Here we look at 15 crystals of space group R-3m. The table shows their formation energy and elastic constant C11. We calculated these values with PET-MAD-S 1.6+D3(BJ), using UPET. One column is different from the others. The mean atomic mass comes from the formula, not from the calculations.

```json
[
  {"crystal": "Si3C3N8", "mean atomic mass (u)": 16.6, "formation energy (eV/atom)": 0.2198, "C11 (GPa)": 603.27},
  {"crystal": "Sb2Te3", "mean atomic mass (u)": 125.3, "formation energy (eV/atom)": -0.1577, "C11 (GPa)": 60.89},
  {"crystal": "Si3Ge3N8", "mean atomic mass (u)": 29.6, "formation energy (eV/atom)": -0.7081, "C11 (GPa)": 601.98},
  {"crystal": "CdPtBr6", "mean atomic mass (u)": 98.4, "formation energy (eV/atom)": -0.7610, "C11 (GPa)": 10.18},
  {"crystal": "LiSbBr4", "mean atomic mass (u)": 74.7, "formation energy (eV/atom)": -0.8741, "C11 (GPa)": 43.14},
  {"crystal": "ScInN2", "mean atomic mass (u)": 46.9, "formation energy (eV/atom)": -1.1560, "C11 (GPa)": 396.39},
  {"crystal": "AgHF2", "mean atomic mass (u)": 36.7, "formation energy (eV/atom)": -1.3848, "C11 (GPa)": 42.42},
  {"crystal": "Sc2Al2GaN5", "mean atomic mass (u)": 28.4, "formation energy (eV/atom)": -1.5520, "C11 (GPa)": 490.35},
  {"crystal": "LiLaBr4", "mean atomic mass (u)": 77.6, "formation energy (eV/atom)": -1.9146, "C11 (GPa)": 65.37},
  {"crystal": "AgBiF4", "mean atomic mass (u)": 65.5, "formation energy (eV/atom)": -2.1047, "C11 (GPa)": 131.97},
  {"crystal": "BaHgCl2F2", "mean atomic mass (u)": 74.5, "formation energy (eV/atom)": -2.1945, "C11 (GPa)": 17.76},
  {"crystal": "KYS2", "mean atomic mass (u)": 48.0, "formation energy (eV/atom)": -2.3142, "C11 (GPa)": 100.96},
  {"crystal": "RbLaF4", "mean atomic mass (u)": 50.1, "formation energy (eV/atom)": -4.0331, "C11 (GPa)": 97.04},
  {"crystal": "RbYF4", "mean atomic mass (u)": 41.7, "formation energy (eV/atom)": -4.0355, "C11 (GPa)": 103.19},
  {"crystal": "BaSr3F8", "mean atomic mass (u)": 46.0, "formation energy (eV/atom)": -4.2882, "C11 (GPa)": 113.58}
]
```

There is a tendency in the table. Crystals with a higher mean atomic mass generally show a lower elastic constant C11. It holds for most crystals, but not necessarily for all. Take AgBiF4 and AgHF2 as a counterexample. Their mean atomic mass values are 65.5 u and 36.7 u. Their elastic constant C11 values are 131.97 GPa and 42.42 GPa. So AgBiF4 has the higher mean atomic mass, but its elastic constant C11 is higher. Likewise, Sb2Te3 and BaHgCl2F2 do not fit the tendency. The mean atomic mass of Sb2Te3, 125.3 u, is higher than the 74.5 u of BaHgCl2F2. Even so, Sb2Te3 has the higher elastic constant C11. Its value is 60.89 GPa, while BaHgCl2F2 has 17.76 GPa. Look at ScInN2 and BaSr3F8. They nearly share the same mean atomic mass: 46.9 u against 46.0 u. But the elastic constant C11 of ScInN2 is 396.39 GPa, while that of BaSr3F8 is 113.58 GPa. Let us start with the elastic constant C11. Si3C3N8 has the highest elastic constant C11 in the table, at 603.27 GPa. CdPtBr6 has the lowest, at 10.18 GPa. Some crystals contain nitrogen. There are 4 of them. On average, their elastic constant C11 is 523.00 GPa. For the others, the average is 71.50 GPa.